# Data on elastic constant C33, Poisson's ratio, minimum optical phonon frequency and elastic constant C11 for crystals that contain antimony

This table gives the elastic constant C33, Poisson's ratio, minimum optical phonon frequency and elastic constant C11 of 14 crystals that contain antimony. Every value was computed with PBEsol using VASP.

| crystal | structure | C33 (GPa) | Poisson's ratio | min. optical phonon at Γ (cm⁻¹) | C11 (GPa) |
|---|---|---|---|---|---|
| In6SbAs3P2 | P3m1 | 109.57 | 0.3031 | 23 | 90 |
| In6Sb3As2P | P3m1 | 93.40 | 0.2942 | 25 | 86 |
| NaIn3Sb2Te2 | P-4m2 | 42.53 | 0.3707 | 27 | 56 |
| KSnSb | P6_3mc | 31.61 | 0.2565 | 29 | 45 |
| In4Sb3P | P-4m2 | 66.64 | 0.2935 | 35 | 82 |
| Ga6Sb2AsP3 | P3m1 | 140.85 | 0.2489 | 35 | 127 |
| Al5SbAs4 | R3m | 132.57 | 0.2700 | 42 | 122 |
| Al4Bi2SbAs | P-42m | 77.12 | 0.2748 | 42 | 77 |
| Cs2Mg2SbP | P4mm | 25.48 | 0.2008 | 53 | 55 |
| LiSbTe2 | R-3m | 50.19 | 0.2438 | 68 | 72 |
| AgPdSnSb | P3m1 | 152.05 | 0.3662 | 80 | 119 |
| InB4Sb4P | I-4 | 173.38 | 0.2094 | 86 | 172 |
| SrSbH | R3m | 43.86 | 0.2840 | 108 | 54 |
| B2SbP | P-4m2 | 258.06 | 0.1702 | 200 | 298 |

- In general, a higher elastic constant C33 goes with a higher elastic constant C11 in this table.
- For KSnSb (elastic constant C33 31.61 GPa, elastic constant C11 45 GPa) and Cs2Mg2SbP (elastic constant C33 25.48 GPa, elastic constant C11 55 GPa), the tendency fails: the higher elastic constant C33 belongs to KSnSb, yet its elastic constant C11 is lower.
- At 258.06 GPa, the elastic constant C33 of B2SbP is the highest listed. Cs2Mg2SbP sits at the other end with 25.48 GPa.